# Strontium vacancies and their defect formation energy, outward shift of the neighbours and maximum shift of a host atom

Below you will find 13 strontium vacancies. Their defect formation energy, outward shift of the neighbours and maximum shift of a host atom were computed with PBE in VASP 6.6.1.

| crystal | crystal structure | defect | defect formation energy (eV) | mean outward shift of neighbours (Å) | max. shift of a host atom (Å) |
|---|---|---|---|---|---|
| Sr4Bi3 | I-43d | Sr vacancy, cell of 27 atoms | 1.393 | -0.080 | 0.49 |
| SrPd2 | cubic Laves | Sr vacancy, cell of 23 atoms | -0.242 | -0.063 | 0.48 |
| SrPt2 | cubic Laves | Sr vacancy, cell of 23 atoms | -0.641 | -0.044 | 0.35 |
| SrAl4 | I4/mmm | Sr vacancy, cell of 24 atoms | 2.599 | -0.018 | 0.06 |
| SrPtAs | P6_3/mmc | Sr vacancy, cell of 23 atoms | 3.963 | 0.001 | 0.04 |
| Sr3Ti2O7 | I4/mmm | Sr vacancy (12-fold site), cell of 23 atoms | 8.587 | 0.031 | 0.07 |
| SrTiO3 | I4/mcm | Sr vacancy, cell of 29 atoms | 8.383 | 0.045 | 0.21 |
| Sr3Ti2NbO9 | P4/mmm | Sr vacancy (site 2 of 2), cell of 29 atoms | 3.737 | 0.063 | 0.12 |
| SrIrO3 | Cmcm | Sr vacancy, cell of 29 atoms | 5.133 | 0.070 | 0.21 |
| SrRuO3 | Cmcm | Sr vacancy, cell of 29 atoms | 4.977 | 0.083 | 0.21 |
| Sr2TiSnO6 | C2/m | Sr vacancy, cell of 29 atoms | 8.550 | 0.084 | 0.25 |
| BaSrMgWO6 | F-43m | Sr vacancy, cell of 39 atoms | 8.167 | 0.095 | 0.10 |
| SrHfO3 | cubic perovskite | Sr vacancy, cell of 39 atoms | 7.681 | 0.150 | 0.15 |

The defect formation energy ranges from -0.641 eV for the Sr vacancy in SrPt2 up to 8.587 eV for the Sr vacancy in Sr3Ti2O7. Crystals with a larger outward shift of the neighbours tend to have a higher defect formation energy as well, though not in every case.

The tendency does not hold for the Sr vacancy in SrRuO3 and the Sr vacancy in Sr3Ti2O7. The outward shift of the neighbours of the Sr vacancy in SrRuO3 is 0.083 Å and that of the Sr vacancy in Sr3Ti2O7 is 0.031 Å, but the defect formation energy of the Sr vacancy in SrRuO3 (4.977 eV) is lower than that of the Sr vacancy in Sr3Ti2O7 (8.587 eV). Crystals that contain oxygen (8 of them) have a mean defect formation energy of 6.902 eV, whereas the other crystals average 1.414 eV. We consider neutral defects only, with energies for atoms exchanged with the pure elements.